For 16 point defects in crystals that contain nitrogen, the defect formation energy, maximum shift of a host atom and outward shift of the neighbours given below were calculated with PET-OMat-S using UPET.

| crystal | crystal structure | defect | defect formation energy (eV) | max. shift of a host atom (Å) | mean outward shift of neighbours (Å) |
|---|---|---|---|---|---|
| Zr2Hf2CN3 | R-3m | N vacancy (next to 6 Zr), cell of 31 atoms | 3.42 | 0.06 | 0.056 |
| ScAl2InN4 | P2/m | N vacancy (next to 3 Al, 2 In and 1 Sc), cell of 31 atoms | 2.20 | 0.23 | 0.038 |
| Sc2AlN3 | P2/m | Sc vacancy (site 3 of 3), cell of 23 atoms | 9.45 | 0.14 | 0.067 |
| Hf3InN4 | Pm-3m | N vacancy (next to 6 Hf), cell of 31 atoms | 3.69 | 0.02 | 0.025 |
| Ge3N4 | Fd-3m | Ge vacancy (4-fold site), cell of 27 atoms | 7.64 | 0.30 | 0.290 |
| Al2Ga4P3N3 | P3m1 | P vacancy (site 2 of 3), cell of 35 atoms | 1.53 | 0.36 | -0.285 |
| NbMo3N4 | P-6m2 | N vacancy (next to 6 Mo), cell of 31 atoms | 1.29 | 0.07 | -0.010 |
| TaMoN2 | P-3m1 | Ta-on-Mo antisite (site 1 of 2), cell of 32 atoms | -1.01 | 0.02 | 0.000 |
| SrMg2N2 | P-3m1 | Mg vacancy, cell of 29 atoms | 3.65 | 0.25 | 0.202 |
| AlGaIn6N8 | P3m1 | N vacancy (site 3 of 4), cell of 31 atoms | 1.27 | 0.18 | -0.032 |
| MgSiN2 | I-42d | N vacancy, cell of 31 atoms | 4.37 | 0.03 | -0.002 |
| Hf3Nb2CN4 | R-3m | Nb vacancy, cell of 39 atoms | 1.99 | 0.16 | 0.023 |
| ScGaN2 | R-3m | N-on-Ga antisite, cell of 28 atoms | 4.68 | 0.33 | 0.115 |
| Sc3AlN4 | R-3m | N vacancy (next to 3 Al and 3 Sc), cell of 31 atoms | 3.39 | 0.10 | 0.076 |
| TaRuN | P4/nmm | Ru-on-Ta antisite, cell of 24 atoms | 3.58 | 0.29 | 0.060 |
| Sc3InN4 | Pm-3m | N vacancy (next to 6 Sc), cell of 31 atoms | 3.91 | 0.07 | 0.073 |

The defect formation energy ranges from -1.01 eV for the Ta-on-Mo antisite in TaMoN2 to 9.45 eV for the Sc vacancy in Sc2AlN3. On the whole, the outward shift of the neighbours increases with the defect formation energy, though the trend admits exceptions. The N vacancy in MgSiN2 has a higher defect formation energy than the N vacancy in Sc3AlN4 (4.37 eV against 3.39 eV), yet its outward shift of the neighbours is smaller, at -0.002 Å against 0.076 Å.